The bulk modulus, band gap and volume per atom of 11 crystals of three elements were calculated with PBEsol, using GPAW 26.7.0, and are collected in the table.

```
crystal,structure,bulk modulus (GPa),band gap (eV),volume per atom (Å³)
Al2FeRh,Heusler,200.52,0.0,12.448
GaTlSe2,I4/mcm,33.29,0.2,25.234
BaTiF6,R-3m,56.40,4.5,14.177
TaNiSi,half-Heusler,202.49,0.0,14.763
YTaO4,Cmmm,185.94,2.7,13.114
GaCuSe2,P-4m2,71.95,0.0,21.713
SnSiO4,F-43m,110.07,3.0,22.483
Pb3Te2Se,P-6m2,46.44,0.5,31.796
VWSi,half-Heusler,163.37,0.0,16.714
CuAgCl2,P-4m2,47.11,0.3,21.720
In2BiTe3,P-3m1,43.41,0.0,30.732
```

The lowest bulk modulus in the table is that of GaTlSe2 (33.29 GPa), and the highest bulk modulus is that of TaNiSi (202.49 GPa). For the majority of entries, a larger volume per atom is accompanied by a lower bulk modulus. The tendency does not hold for TaNiSi relative to YTaO4: with 14.763 Å³ against 13.114 Å³, TaNiSi has the larger volume per atom, but its bulk modulus of 202.49 GPa is higher than that of YTaO4, 185.94 GPa. Separating the 3 crystals that contain selenium from the others gives mean bulk modulus values of 50.56 GPa and 126.16 GPa, respectively. Band gaps calculated with PBEsol are usually smaller than measured ones.